**Results for crystals that contain silver: density of states near the Fermi level and density**

Below are 11 crystals that contain silver with their density of states near the Fermi level and density, as calculated in VASP with PBE.

| crystal | DOS within 0.2 eV of the Fermi level (states/eV per atom) | density (g/cm³) |
|---|---|---|
| AgInTe2 (P-42_1m) | 0.27 | 6.6 |
| LiAg (WC type) | 0.32 | 5.7 |
| AgSn (CsCl type) | 0.37 | 8.3 |
| Cd2AgAuAs2 (R3m) | 0.29 | 8.4 |
| SrAg2Si2 (I4/mmm) | 0.30 | 5.8 |
| LuAg (CsCl type) | 0.55 | 10.4 |
| Li2Cd4AgAu (R3m) | 0.29 | 8.4 |
| Mn2CoAgSb2 (R3m) | 0.34 | 7.5 |
| In2Ag (I4/mmm) | 0.44 | 8.0 |
| Zn2In3Ag3 (P-6m2) | 0.31 | 8.2 |
| LiCdAg2 (Heusler) | 0.31 | 7.7 |

There is no clear pattern linking the density of states near the Fermi level to the density in this table.